**Computed density of states near the Fermi level, work function and mean nearest-neighbour distance for films that contain tantalum**

The density of states near the Fermi level, work function and mean nearest-neighbour distance of 8 films that contain tantalum are listed in the table below. All values were calculated at the PBEsol level with VASP.

```
crystal         crystal structure                    film  DOS within 0.2 eV of the Fermi level (states/eV per atom)  work function (eV)  mean nearest-neighbour distance (Å)
Ta2NbRu3(110)              P4/mmm                   6.4 Å                                                      0.751                4.62                                2.632
TiTaAl4(010)                 Amm2                   5.9 Å                                                      0.614                4.36                                2.739
HfTa2Si6(001)                C222                  19.9 Å                                                      0.388                4.23                                2.585
TaRu(11-20)                  R-3m                   4.4 Å                                                      1.143                4.11                                2.620
Ti2TaWN2(110)                P4mm                   8.6 Å                                                      0.529                3.84                                2.055
Ta2AlC(11-20)                R-3m                   4.6 Å                                                      0.625                3.83                                2.262
Ta2Co3Si4(111)                  –  9 Å, Ta at the surface                                                      0.501                3.77                                2.313
TaNb2CN2(010)                Imm2                   6.6 Å                                                      0.571                3.27                                2.125
```

The mean nearest-neighbour distance ranges from 2.055 Å for Ti2TaWN2(110) to 2.739 Å for TiTaAl4(010). A tendency for the mean nearest-neighbour distance to be larger in crystals whose work function is larger can be seen in the table. A deviation is observed for Ti2TaWN2(110) compared with Ta2Co3Si4(111). Its work function is larger (3.84 eV against 3.77 eV), but its mean nearest-neighbour distance (2.055 Å) is smaller than that of Ta2Co3Si4(111) (2.313 Å).